# Results for crystals that contain gallium: band gaps

For 11 crystals that contain gallium, the band gaps were calculated with PBE0, using the unnamed code. The results are given in the table below. Before these calculations, the structures were relaxed with PBE. The mean atomic masses are obtained from the formulas, not from the calculations.

| crystal | structure | band gap (eV) | mean atomic mass (u) |
|---|---|---|---|
| Ga3InSb4 | R3m | 0.6 | 101.4 |
| GaCuTe2 | I-42d | 1.7 | 97.1 |
| Ga2SbP | P-4m2 | 1.3 | 73.0 |
| Ga6Sb2AsP3 | C2 | 1.6 | 69.1 |
| Al2Ga2SbAs3 | R3m | 1.1 | 67.5 |
| ZnGaTlO4 | R3m | 2.4 | 57.6 |
| Al2Ga3P5 | R3m | 3.0 | 41.8 |
| YAlGaN3 | P3m1 | 2.8 | 37.9 |
| ScGaN2 | R-3m | 2.6 | 35.7 |
| Sc3GaN4 | R-3m | 2.3 | 32.6 |
| Sc3GaN4 | Cmmm | 2.3 | 32.6 |

In most cases, the crystals with a larger band gap are those with a lower mean atomic mass. One exception concerns Al2Ga3P5 and Sc3GaN4 (R-3m). The band gap is larger for Al2Ga3P5 (3.0 eV) than for Sc3GaN4 (R-3m) (2.3 eV), while the mean atomic mass of Al2Ga3P5, at 41.8 u, is higher than that of Sc3GaN4 (R-3m), at 32.6 u. Separating the 4 crystals that contain antimony from the rest gives a mean band gap of 1.2 eV for the former and 2.4 eV for the latter.